# Crystals of space group Cm and their calculated Debye temperature, Poisson's ratio and density

Listed below are the Debye temperature, Poisson's ratio and density of 12 crystals of space group Cm. The values were calculated with VASP at the PBEsol level. Mean atomic masses were obtained from the formulae rather than from the calculations.

| crystal | mean atomic mass (u) | elastic Debye temperature (K) | Poisson's ratio | density (g/cm³) |
|---|---|---|---|---|
| Nb2As3P | 74 | 479.1 | 0.22 | 7.14 |
| Al2In3SbAs4 | 82 | 267.4 | 0.29 | 5.01 |
| Mg6BiSb3 | 72 | 226.5 | 0.32 | 4.56 |
| Mg2SiSnO6 | 29 | 484.0 | 0.30 | 4.16 |
| Al2PN | 25 | 655.1 | 0.28 | 2.79 |
| MgZnCd2Te4 | 103 | 172.7 | 0.35 | 5.28 |
| Zn3CdO4 | 47 | 322.5 | 0.39 | 6.01 |
| Al2GaInSbAsP2 | 62 | 317.1 | 0.29 | 4.28 |
| GaAgHg2SeS3 | 94 | 191.2 | 0.37 | 6.53 |
| Al2GaSb2As | 74 | 295.7 | 0.27 | 4.54 |
| Al3Ga2As3P2 | 51 | 398.6 | 0.26 | 3.87 |
| Cd2SeS | 84 | 195.2 | 0.37 | 5.26 |

The upper end of the Debye temperature range is occupied by Al2PN (655.1 K) and the lower end by MgZnCd2Te4 (172.7 K). A broad inverse correlation between mean atomic mass and Debye temperature is observed, with a higher mean atomic mass mostly going together with a lower Debye temperature. One counterexample is found in Nb2As3P, whose mean atomic mass is higher than that of Al2GaInSbAsP2 (74 u against 62 u) while its Debye temperature is higher (479.1 K against 317.1 K). The mean Debye temperature is 462.5 K for the 4 members that contain phosphorus and 269.4 K for the remainder of the set.